**A table of formation energy and lattice parameter a for crystals of space group P4/mbm that contain tin**

This table gives calculated formation energy and lattice parameter a for 7 crystals of space group P4/mbm that contain tin. The calculations used PBE and were run in GPAW. No calculation was needed for the mean atomic mass. It is fixed by each formula.

```
crystal    mean atomic mass (u)  formation energy (eV/atom)   a (Å)
SrSnO3                     50.9                       -2.19  5.7328
Sr2TiSnO6                  43.8                       -2.66  5.6465
Sr2HfSnO6                  56.8                       -2.77  5.7799
Sr2ZrSnO6                  48.1                       -2.76  5.7859
Sc2Ag2Sn                   84.9                       -0.37  7.6238
Sc2Ni2Sn                   65.2                       -0.62  7.1051
Ge2Sn3                    100.3                        0.18  8.0144
```

Ordering the crystals by rising lattice parameter a puts them roughly in order of rising mean atomic mass too. The tendency does not hold for Sr2ZrSnO6 and SrSnO3. With 5.7859 Å, Sr2ZrSnO6 has a larger lattice parameter a than SrSnO3 (5.7328 Å), while its mean atomic mass, 48.1 u, is lower than that of SrSnO3 (50.9 u). Crystals that contain oxygen (4 of them) average 5.7363 Å in lattice parameter a, against 7.5811 Å for the remainder.